Computed density of states near the Fermi level and substitution energy for point defects in crystals that contain nitrogen

In this section I turn to 11 point defects in crystals that contain nitrogen. Their density of states near the Fermi level and substitution energy, as listed below, come from calculations with PBEsol that I carried out in VASP.

| crystal | crystal structure | defect | DOS within 0.4 eV of the Fermi level (states/eV per atom) | substitution energy (eV) |
|---|---|---|---|---|
| Zr3CN | R3c | Se-doped, cell of 30 atoms | 0.6 | 2.43 |
| WN | WC type | C-doped, cell of 36 atoms | 0.5 | -0.32 |
| MoN | P6_3mc | Bi-doped, cell of 32 atoms | 0.5 | 6.59 |
| Ti4NbN5 | C2/m | S-doped, cell of 30 atoms | 0.4 | 2.92 |
| Ta4CN | P-3m1 | Nb-doped, cell of 24 atoms | 0.4 | 0.10 |
| ZrTiCN | R3m | Se-doped, cell of 28 atoms | 0.3 | 3.52 |
| Zr2CN | R-3m | P-doped, cell of 28 atoms | 0.3 | 2.73 |
| NbN | NiAs type | F-doped, cell of 36 atoms | 0.3 | 2.10 |
| Ta2NbN3 | P3 | Pb-doped, cell of 36 atoms | 0.2 | 5.45 |
| Al4PN3 | P3m1 | Te-doped, cell of 32 atoms | 0.1 | 1.84 |
| MgSnN2 | P-6m2 | O-doped, cell of 32 atoms | 0.0 | -3.69 |

I have looked for a pattern linking substitution energy and density of states near the Fermi level in these data and found none that is clear. The density of states near the Fermi level ranges from 0.0 states/eV per atom for O-doped MgSnN2 to 0.6 states/eV per atom for Se-doped Zr3CN.

The defects are neutral, and their energies are for atoms exchanged with the pure elements.